Here is what I got for 12 films with (010) faces. The table lists their electron affinity and band gap, all calculated with LDA in GPAW 26.7.0. Before these calculations, the geometries had already been relaxed with PBEsol.

<table>
<tr><th>crystal</th><th>crystal structure</th><th>film</th><th>electron affinity (eV)</th><th>band gap (eV)</th></tr>
<tr><td>Ga3InSb2AsP(010)</td><td>Cm</td><td>6.3 Å</td><td>4.814</td><td>0.16</td></tr>
<tr><td>Bi3SbTe4Se2(010)</td><td>Cm</td><td>8.6 Å</td><td>4.303</td><td>0.40</td></tr>
<tr><td>SnS(010)</td><td>Pnma</td><td>6.0 Å</td><td>4.474</td><td>0.69</td></tr>
<tr><td>Ta2O5(010)</td><td>Cmmm</td><td>13.0 Å</td><td>5.058</td><td>0.86</td></tr>
<tr><td>Ga3AsP2(010)</td><td>Cm</td><td>17.5 Å</td><td>4.430</td><td>0.89</td></tr>
<tr><td>AlBAsN(010)</td><td>Cm</td><td>6.6 Å</td><td>4.144</td><td>0.91</td></tr>
<tr><td>Al5As2P3(010)</td><td>Imm2</td><td>9.8 Å</td><td>4.757</td><td>0.93</td></tr>
<tr><td>Bi2Se3(010)</td><td>Pnma</td><td>6.2 Å</td><td>3.883</td><td>1.00</td></tr>
<tr><td>Al3SbAsP(010)</td><td>Cm</td><td>8.2 Å</td><td>4.506</td><td>1.00</td></tr>
<tr><td>AlIn4As2P3(010)</td><td>Cm</td><td>4.2 Å</td><td>3.771</td><td>1.71</td></tr>
<tr><td>HfO2(010)</td><td>P2_12_12</td><td>5.1 Å</td><td>2.173</td><td>3.03</td></tr>
<tr><td>BaSrI2F2(010)</td><td>P2_1/m</td><td>9.1 Å</td><td>2.125</td><td>4.01</td></tr>
</table>

I get the largest electron affinity for Ta2O5(010), 5.058 eV, and the smallest electron affinity for BaSrI2F2(010), 2.125 eV. Crystals with a larger band gap mostly have a smaller electron affinity, though not in every case. I'd point to Al5As2P3(010) and Bi3SbTe4Se2(010) as one exception. The band gap is 0.93 eV for Al5As2P3(010) and 0.40 eV for Bi3SbTe4Se2(010), while the electron affinity is 4.757 eV for Al5As2P3(010) and 4.303 eV for Bi3SbTe4Se2(010), so the electron affinity of Al5As2P3(010) is larger despite its larger band gap. I also see this with Al3SbAsP(010) compared to AlBAsN(010). The band gap of Al3SbAsP(010) is larger, 1.00 eV against 0.91 eV, while its electron affinity is larger, 4.506 eV against 4.144 eV.